### Calculated formation energy and volume per atom for crystals that contain sulfur

We have now calculated the formation energy and volume per atom for 15 crystals that contain sulfur, using PBE in GPAW, and the results are collected in the table. The mean atomic mass is given by the formula of each crystal and is not an output of the calculations.

\begin{tabular}{lrrrr}
\hline
crystal & structure & formation energy (eV/atom) & volume per atom (Å³) & mean atomic mass (u) \\
\hline
Ba2SI2 & Ibam & -1.96 & 45.92 & 112.1 \\
InGeSbS4 & I-4m2 & -0.25 & 22.77 & 62.5 \\
CoPd3Te2S2 & P3m1 & -0.17 & 18.39 & 87.2 \\
Pb3TeS2 & P-3m1 & -0.48 & 29.51 & 135.6 \\
In2Cu2Te2SeS & P1 & -0.36 & 27.11 & 90.4 \\
Sn4Se3S5 & R3m & -0.37 & 25.71 & 72.7 \\
Ge5Se3S2 & C2/m & -0.22 & 21.52 & 66.4 \\
ZnCo4CuS8 & F-43m & -0.47 & 15.65 & 44.4 \\
Ag4SeS & Amm2 & -0.06 & 23.69 & 90.4 \\
MgZn3S4 & Amm2 & -0.97 & 20.87 & 43.6 \\
MgSnPb4S6 & P2/m & -0.64 & 25.15 & 97.0 \\
NaBiS2 & Fdd2 & -0.74 & 24.45 & 74.0 \\
NaS & CsCl type & -0.47 & 19.68 & 27.5 \\
Cd6TeSe2S3 & P3m1 & -0.59 & 28.66 & 88.0 \\
ZnS & wurtzite & -0.82 & 20.15 & 48.7 \\
\hline
\end{tabular}

Of the crystals in the table, Ba2SI2 has the largest volume per atom, at 45.92 Å³, and ZnCo4CuS8 the smallest, at 15.65 Å³. Where the mean atomic mass is higher, the volume per atom is usually larger too. A case that breaks the pattern is CoPd3Te2S2 next to InGeSbS4. Its mean atomic mass is higher, 87.2 u compared with 62.5 u, and still its volume per atom is smaller, 18.39 Å³ compared with 22.77 Å³. Sn4Se3S5 and Ag4SeS break the tendency too, since Ag4SeS reaches the higher mean atomic mass (90.4 u against 72.7 u) but ends up with the smaller volume per atom (23.69 Å³ against 25.71 Å³). Splitting the table, we find a mean volume per atom of 18.89 Å³ for the 3 crystals that contain zinc and 26.05 Å³ for the others. Volumes from PBE tend to be a little larger than measured ones, which makes the densities slightly too low.